# Calculated mean nearest-neighbour distance, formation energy and density across crystals of three elements

We compute the mean nearest-neighbour distance, formation energy and density of 9 crystals of three elements with PBE, using VASP, and collect the results in the table.

```
crystal   structure  mean nearest-neighbour distance (Å)  formation energy (eV/atom)  density (g/cm³)
TiNbMo4        P2/m                                2.716                      -0.105              9.0
NiPtRu2        C2/m                                2.620                       0.092             13.9
SiGe2Sn        Pmm2                                2.521                       0.088              4.7
HfTi3Si4     Pmn2_1                                2.510                      -0.770              5.8
Ta3NbC4        Pmmm                                2.233                      -0.642             12.6
Ta2Nb4N3       C2/m                                2.159                      -0.951             10.6
Sr2MnO3        Immm                                2.153                      -2.377              5.1
SiGeO4           P1                                1.673                      -2.203              2.8
Ge2CO6           C2                                1.559                      -1.363              4.0
```

- The table places NiPtRu2 at the top in formation energy, with 0.092 eV/atom, and Sr2MnO3 at the bottom, with -2.377 eV/atom.
- A higher formation energy tends to go with a larger mean nearest-neighbour distance in this set.
- An exception is Ge2CO6, whose formation energy of -1.363 eV/atom is higher than that of Sr2MnO3 (-2.377 eV/atom), while its mean nearest-neighbour distance, 1.559 Å, is smaller than that of Sr2MnO3, 2.153 Å.
- Averaged over the 3 crystals that contain oxygen, the formation energy comes to -1.981 eV/atom, against -0.381 eV/atom for the rest.